For each of 15 crystals of three elements, the table gives the density and Poisson's ratio as calculated with PET-OMat-S in UPET 0.3.1.

| crystal | structure | density (g/cm³) | Poisson's ratio |
|---|---|---|---|
| Ta2SiGe | Pmc2_1 | 11.902 | 0.339 |
| AlNiPt | P3m1 | 11.378 | 0.345 |
| Fe5Ni3Pt2 | P2/m | 11.306 | 0.290 |
| MnCo3Ni | R3m | 8.894 | 0.214 |
| NbMoN | P4/nmm | 8.867 | 0.284 |
| NbInNi2 | P4/mmm | 8.732 | 0.351 |
| Cr3Ru3P2 | Pm | 8.453 | 0.334 |
| LaNiCu4 | Cmmm | 8.099 | 0.341 |
| Hf3Si3N8 | R-3m | 7.909 | 0.256 |
| La2Sn5Pb | Pmmm | 7.877 | 0.277 |
| Nb3V3Fe2 | R3m | 7.852 | 0.352 |
| SrEuGe4 | I-4m2 | 5.829 | 0.390 |
| Si3Ge3N8 | R3 | 4.602 | 0.264 |
| Al2SbAs | P3m1 | 3.884 | 0.263 |
| Al2InP3 | Cmc2_1 | 3.220 | 0.266 |

At 11.902 g/cm³, the density of Ta2SiGe is the highest in the table. The density of Al2InP3, at 3.220 g/cm³, is the lowest. Within this set of crystals, the density cannot be read off from the Poisson's ratio.